Calculated values of the volume per atom and degree of spin polarisation near the Fermi level are presented for 9 crystals of space group F-43m. The calculations were carried out with VASP at the PBEsol level.

```json
[
  {"crystal": "TiNbCu4", "volume per atom (Å³)": 13.30, "degree of spin polarisation (%)": 6.3},
  {"crystal": "GdMgIr4", "volume per atom (Å³)": 17.00, "degree of spin polarisation (%)": 7.1},
  {"crystal": "LaCeCu4", "volume per atom (Å³)": 16.97, "degree of spin polarisation (%)": 8.7},
  {"crystal": "TaNbMn4", "volume per atom (Å³)": 12.71, "degree of spin polarisation (%)": 9.9},
  {"crystal": "LaGdAu4", "volume per atom (Å³)": 21.13, "degree of spin polarisation (%)": 13.1},
  {"crystal": "BaSrHfVO6", "volume per atom (Å³)": 12.72, "degree of spin polarisation (%)": 95.7},
  {"crystal": "KLiCrCl6", "volume per atom (Å³)": 22.94, "degree of spin polarisation (%)": 98.0},
  {"crystal": "NaLaTaFeO6", "volume per atom (Å³)": 11.31, "degree of spin polarisation (%)": 100.0},
  {"crystal": "VTlAgF6", "volume per atom (Å³)": 16.89, "degree of spin polarisation (%)": 100.0}
]
```

- Values of the volume per atom range from 11.31 Å³ for NaLaTaFeO6 to 22.94 Å³ for KLiCrCl6.
- Within this set, the degree of spin polarisation near the Fermi level shows no evident dependence on the volume per atom.
- TaNbMn4 and BaSrHfVO6 have nearly the same volume per atom (12.71 Å³ and 12.72 Å³) but clearly different values of the degree of spin polarisation near the Fermi level (9.9 % and 95.7 %).